**Crystals that contain zinc: effective electron mass and band gap**

This table lists the effective electron mass and band gap of 13 crystals that contain zinc. The values were calculated with LDA in SIESTA. Before these calculations, all structures were relaxed with PBEsol. The calculations did not produce the mean atomic mass. It was worked out from the formula. These results do not prove that the crystals can be made. Some of the crystals exist only on paper.

| crystal | structure | mean atomic mass (u) | electron mass (mₑ) | band gap (eV) |
|---|---|---|---|---|
| MgZn2O3 | Cmc2_1 | 33.8 | 0.2 | 1.6 |
| MgZn3Te4 | P6_3mc | 91.4 | 0.1 | 1.5 |
| ZnPbSe2 | P3m1 | 107.6 | 0.3 | 0.5 |
| ZnAl2S4 | spinel | 35.4 | 0.4 | 2.3 |
| Zn8TeSe7 | R3m | 75.2 | 0.1 | 0.4 |
| Zn4CdTe5 | R3m | 101.2 | 0.1 | 0.9 |
| Rb3ZnCl5 | I4/mcm | 55.4 | 0.4 | 4.1 |
| ZnTl3Cl5 | I4/mcm | 95.1 | 0.8 | 3.1 |
| Zn2GeSnN4 | Pc | 47.3 | 0.1 | 1.0 |
| ZnCd2HgS4 | Cm | 77.4 | 0.1 | 0.4 |
| ZnAl2Te4 | I-4 | 90.0 | 0.3 | 1.6 |
| ZnBeGeSnP4 | I-4 | 48.7 | 0.4 | 1.0 |
| Sc2ZnO4 | R3m | 31.3 | 0.8 | 2.7 |

Most crystals with a larger band gap also show a larger effective electron mass. This does not have to hold for every pair. Comparing MgZn3Te4 and ZnPbSe2 shows an exception. The band gap is larger for MgZn3Te4 (1.5 eV) than for ZnPbSe2 (0.5 eV). The effective electron mass, however, is smaller for MgZn3Te4 (0.1 mₑ) than for ZnPbSe2 (0.3 mₑ).